### Films with (0001) faces and their calculated minimum direct gap, surface energy and ionisation energy

Let's start with the table. It holds the minimum direct gap, surface energy and ionisation energy of 15 films with (0001) faces, all computed with r2SCAN in the unnamed code.

| crystal | crystal structure | film | minimum direct gap (eV) | surface energy (J/m²) | ionisation energy (eV) |
|---|---|---|---|---|---|
| InMo3Te3(0001) | P6_3/m | 9.2 Å | 0.196 | 0.8 | 4.641 |
| Sn3N4(0001) | P6_3/m | 8.7 Å | 0.330 | 1.8 | 5.911 |
| Si3As3N(0001) | P6_3/m | 9.6 Å | 1.546 | 0.1 | 5.443 |
| TiZnO3(0001) | R-3 | 13.8 Å | 3.599 | 0.7 | 6.587 |
| In2O3(0001) | R-3c | 9.8 Å | 1.955 | 1.4 | 6.554 |
| BaMo3Te3(0001) | P6_3/m | 4.6 Å | 1.149 | 0.6 | 4.805 |
| Sc2O3(0001) | R-3c | 9.6 Å | 4.733 | 1.5 | 8.390 |
| Si3N4(0001) | P6_3/m | 5.8 Å | 2.793 | 2.9 | 6.348 |
| Ge3N4(0001) | P6_3/m | 4.7 Å | 0.759 | 2.4 | 6.311 |
| GeO2(0001) | P3_221 | 7.6 Å | 3.551 | 1.0 | 8.598 |
| MgTiO3(0001) | R-3 | 4.7 Å | 2.871 | 2.1 | 4.252 |
| MgGeO3(0001) | R-3 | 18.6 Å | 4.767 | 1.1 | 5.840 |
| SnO2(0001) | P3_221 | 8.4 Å | 2.433 | 0.6 | 7.714 |
| Rb3As(0001) | P6_3/mmc | 16.3 Å | 0.445 | 0.2 | 1.897 |
| GaInO3(0001) | R-3 | 19.1 Å | 2.343 | 1.3 | 6.261 |

The surface energy spans from 0.1 J/m² for Si3As3N(0001) up to 2.9 J/m² for Si3N4(0001). Knowing the ionisation energy of a crystal here doesn't let you guess its surface energy. There is no clear pattern between them. A quick split helps here: the 4 crystals that contain nitrogen come to 1.8 J/m² in mean surface energy, the others to 1.0 J/m².